The following 11 crystals of space group R-3c were calculated with PBEsol in VASP 6.6.1, and the table reports their birefringence and volume per atom.

```
crystal    birefringence, extraordinary less ordinary index  volume per atom (Å³)
GaBO3                                                 -0.11                   8.6
AlH3                                                   0.04                   8.0
AlF3                                                   0.00                  11.0
SrHfO3                                                -0.03                  13.5
YAlO3                                                 -0.05                  10.0
GaF3                                                   0.01                  11.7
Sr3LiSbO6                                             -0.02                  14.0
ScF3                                                   0.00                  16.2
LaYO3                                                 -0.14                  15.1
YF3                                                    0.00                  20.3
CsSrF3                                                -0.01                  21.1
```

No clear relation between the birefringence and the volume per atom is apparent in this table. A mean volume per atom of 9.7 Å³ is found for the 3 crystals that contain aluminium, against 15.1 Å³ for all other entries.